Point defects in crystals that contain scandium: maximum shift of a host atom, outward shift of the neighbours and defect formation energy

Below you'll find the maximum shift of a host atom, outward shift of the neighbours and defect formation energy of 8 point defects in crystals that contain scandium. Everything was calculated in VASP at the PBE level.

| crystal | crystal structure | defect | max. shift of a host atom (Å) | mean outward shift of neighbours (Å) | defect formation energy (eV) |
|---|---|---|---|---|---|
| Ba2ScTaO6 | Pmm2 | O vacancy (site 4 of 5), cell of 29 atoms | 0.17 | 0.130 | 6.180 |
| Cs3ScV2O8 | P-3m1 | Cs vacancy (12-fold site), cell of 27 atoms | 0.37 | 0.124 | 4.102 |
| Sc3InN4 | Pmmm | N vacancy (site 1 of 3), cell of 31 atoms | 0.09 | 0.086 | 3.707 |
| Sc3GaC | Pm-3m | Sc-on-Ga antisite, cell of 35 atoms | 0.10 | 0.071 | 3.778 |
| ScPt3 | Cu3Au type | Pt-on-Sc antisite, cell of 32 atoms | 0.01 | -0.009 | 0.419 |
| Na3Sc3Ag6As4P2 | P321 | As vacancy (next to 6 Ag and 3 Na), cell of 35 atoms | 0.21 | -0.096 | 1.160 |
| ScAlGa2O6 | R3 | Al-on-Sc antisite, cell of 40 atoms | 0.18 | -0.128 | 1.298 |
| Sc2ZnS4 | spinel | S vacancy, cell of 27 atoms | 1.27 | -0.234 | 3.436 |

There's a general trend here: the larger the outward shift of the neighbours, the higher the defect formation energy, more or less. The Pt-on-Sc antisite in ScPt3 and the S vacancy in Sc2ZnS4 don't follow the trend. The outward shift of the neighbours of the Pt-on-Sc antisite in ScPt3 is -0.009 Å, that of the S vacancy in Sc2ZnS4 -0.234 Å, yet the Pt-on-Sc antisite in ScPt3 has the lower defect formation energy: 0.419 eV against 3.436 eV. The highest defect formation energy in the table belongs to the O vacancy in Ba2ScTaO6, at 6.180 eV, and the lowest to the Pt-on-Sc antisite in ScPt3, at 0.419 eV. The defects here are neutral, and their energies are for atoms exchanged with the pure elements.